**Minimum direct gaps of crystals that contain lead**

For 7 crystals that contain lead, minimum direct gaps were computed using PBE in VASP 6.6.1, and the results are collected below. Before these calculations, all structures had been relaxed using LDA. Mean atomic mass follows from the chemical formula alone and is given for comparison.

| crystal | structure | mean atomic mass (u) | minimum direct gap (eV) |
|---|---|---|---|
| W2Pb3O9 | R-3c | 80.95 | 2.950 |
| SrTiSnPbO6 | Pmm2 | 55.74 | 2.881 |
| PbBiClO2 | Cmcm | 96.73 | 2.040 |
| HfTiPb2O6 | Pmm2 | 73.68 | 2.317 |
| PbTe | rock salt | 167.40 | 0.647 |
| Cs2CdPbBr6 | Pmm2 | 106.49 | 1.934 |
| ZrTiPb2O6 | Pmm2 | 64.95 | 2.270 |

The mean atomic mass mostly runs against the minimum direct gap here, with some exceptions. W2Pb3O9 and ZrTiPb2O6 go against this: W2Pb3O9 has the larger minimum direct gap (2.950 eV against 2.270 eV), yet its mean atomic mass is higher, 80.95 u against 64.95 u. Of all entries, W2Pb3O9 has the largest minimum direct gap (2.950 eV) and PbTe the smallest (0.647 eV).